I calculated the minimum direct gap, longitudinal speed of sound and lattice thermal conductivity at 300 K of 16 crystals of space group I-4m2 that contain arsenic with PBEsol, using VASP 6.6.1, and put the results in the table below.

| crystal | minimum direct gap (eV) | longitudinal speed of sound (km/s) | lattice thermal conductivity at 300 K (W/(m K)) |
|---|---|---|---|
| Al2InAs3 | 0.985 | 5.030 | 19 |
| AlGa2AsP2 | 1.348 | 5.992 | 28 |
| Al3As2N | 0.225 | 6.403 | 16 |
| Ga2InAsP2 | 0.701 | 5.175 | 31 |
| GaIn2AsP2 | 0.381 | 4.783 | 19 |
| AlIn2AsP2 | 0.854 | 5.049 | 18 |
| AlIn2As3 | 0.270 | 4.459 | 15 |
| Ga3As2P | 0.831 | 5.235 | 32 |
| Al3AsP2 | 1.744 | 7.024 | 42 |
| Al2InSb2As | 0.344 | 4.400 | 10 |
| Al2GaSb2As | 0.362 | 4.725 | 21 |
| AlGa2In2As5 | 0.245 | 4.612 | 16 |
| AlGa2As2P | 1.271 | 5.536 | 35 |
| Al3As2P | 1.707 | 6.347 | 44 |
| Ga3AsP2 | 1.275 | 5.643 | 37 |
| Al2InSbAs2 | 0.618 | 4.706 | 20 |

- Al3AsP2 has the highest longitudinal speed of sound in the table at 7.024 km/s, and Al2InSb2As has the lowest longitudinal speed of sound at 4.400 km/s.
- As a rough trend, the entries with a higher longitudinal speed of sound also have a higher lattice thermal conductivity at 300 K.
- It doesn't hold for every pair. For Al3As2N I get a longitudinal speed of sound of 6.403 km/s and a lattice thermal conductivity at 300 K of 16 W/(m K), for Ga2InAsP2 a longitudinal speed of sound of 5.175 km/s and a lattice thermal conductivity at 300 K of 31 W/(m K), so Al3As2N has the higher longitudinal speed of sound but its lattice thermal conductivity at 300 K is lower.
- Taking only the 8 crystals that contain indium, the average longitudinal speed of sound is 4.777 km/s. The remaining crystals average 5.863 km/s.
- Al3As2N and Al3As2P have nearly the same longitudinal speed of sound (6.403 km/s and 6.347 km/s), but their lattice thermal conductivity at 300 K differs clearly: 16 W/(m K) against 44 W/(m K).